Calculations with r2SCAN+rVV10 in VASP have given us the Young's modulus and Fermi velocity of 7 crystals that contain zirconium, which are set out in the table below.

| crystal | Young's modulus (GPa) | mean Fermi velocity (×10⁵ m/s) |
|---|---|---|
| ZrN (rock salt) | 397.87 | 10.524 |
| ZrAs (rock salt) | 172.76 | 7.737 |
| Zr2Pd (I4/mmm) | 139.78 | 4.584 |
| ZrSi (rock salt) | 132.31 | 4.686 |
| ZrCd3 (Cu3Au type) | 93.18 | 4.174 |
| ZrHg3 (Cu3Au type) | 79.33 | 4.011 |
| ZrCu (CsCl type) | 78.96 | 2.927 |

The highest Fermi velocity in the table belongs to ZrN (10.524 ×10⁵ m/s), and the lowest to ZrCu (2.927 ×10⁵ m/s). On the whole, crystals with a higher Fermi velocity also tend to have a higher Young's modulus, although the trend is not without exceptions. The comparison between ZrSi and Zr2Pd runs the other way. Although the Fermi velocity of ZrSi is higher, at 4.686 ×10⁵ m/s against 4.584 ×10⁵ m/s, its Young's modulus is lower, at 132.31 GPa against 139.78 GPa.